# Calculated maximum gap near the Fermi level and maximum atomic spin moment of point defects in crystals that contain oxygen

This entry records calculated maximum gap near the Fermi level and maximum atomic spin moment for 9 point defects in crystals that contain oxygen. All values were obtained with revPBE as implemented in GPAW 26.7.0. The crystal structures were relaxed beforehand with PBE.

| crystal | crystal structure | defect | max. gap near the Fermi level (eV) | max. spin moment of an atom (μB) |
|---|---|---|---|---|
| ZrTi2Pb3O9 | Pmm2 | 11.1% N | 1.530 | 0.2 |
| SrTiO3 | cubic perovskite | Ti-on-Sr antisite, cell of 40 atoms | 1.716 | 1.4 |
| PbTiO3 | Cmm2 | 25% In, +1% biaxial strain in the (110) plane | 0.720 | 0.3 |
| InCuO2 | R-3m | Co-doped, cell of 28 atoms | 0.324 | 2.8 |
| Mg5Zn2O7 | C2/m | 20% Cu | 1.349 | 0.6 |
| ZrHfGe2O8 | I-4 | Bi-doped, cell of 24 atoms | 2.232 | 0.2 |
| HfTi3O8 | P2/m | 12.5% F | 2.309 | 0.4 |
| ScPO4 | I-4 | Zn-doped, cell of 24 atoms | 4.859 | 0.1 |
| Li2ZrTeO6 | R3 | Nb-doped, cell of 40 atoms | 2.775 | 0.1 |

The maximum gap near the Fermi level and the maximum atomic spin moment tend to move in opposite directions: where the maximum gap near the Fermi level is larger, the maximum atomic spin moment is mostly smaller. The Ti-on-Sr antisite in SrTiO3 and PbTiO3 with 25% In run against this tendency. The Ti-on-Sr antisite in SrTiO3 has the larger maximum gap near the Fermi level of the two (1.716 eV against 0.720 eV), yet its maximum atomic spin moment is larger (1.4 μB against 0.3 μB).